# Crystals of space group Fm-3m: minimum direct gap, shear modulus and elastic constant C44

This table collects calculated minimum direct gap, shear modulus and elastic constant C44 for 17 crystals of space group Fm-3m. The calculations were carried out in VASP 6.6.1 with PBE.

| crystal | minimum direct gap (eV) | shear modulus (GPa) | C44 (GPa) |
|---|---|---|---|
| BaCaTi2O6 | 1.8 | 106.1 | 110.38 |
| SrTi2PbO6 | 1.9 | 98.8 | 102.70 |
| SrTi2SnO6 | 1.6 | 96.3 | 98.07 |
| Ba2MgTeO6 | 1.8 | 70.5 | 89.99 |
| Sr2MgMoO6 | 2.1 | 80.0 | 83.42 |
| Na2TaNbO6 | 1.9 | 107.0 | 77.08 |
| CaTa2O6 | 2.1 | 107.2 | 71.39 |
| HfTiPb2O6 | 2.5 | 68.9 | 55.30 |
| Ca2FeH6 | 1.4 | 44.2 | 38.49 |
| Rb2NaYF6 | 6.5 | 18.8 | 16.80 |
| Cs2NaBiF6 | 5.2 | 15.6 | 15.78 |
| K2AlAgCl6 | 2.2 | 9.2 | 8.18 |
| Cs2NaLaCl6 | 4.7 | 8.4 | 6.82 |
| K2HfCl6 | 4.1 | 5.8 | 6.80 |
| Cs2PtI6 | 0.7 | 3.8 | 4.67 |
| Cs2HfI6 | 2.2 | 3.6 | 4.51 |
| Cs2SnI6 | 0.3 | 3.4 | 4.50 |

The minimum direct gap ranges from 0.3 eV for Cs2SnI6 up to 6.5 eV for Rb2NaYF6. No clear trend links the minimum direct gap to the elastic constant C44 in this set of results. The mean minimum direct gap is 4.6 eV for the 4 crystals that contain sodium and 1.9 eV for all the others.

Whether each of these crystals can be made is not something this type of calculation can show, and some of them exist only on paper.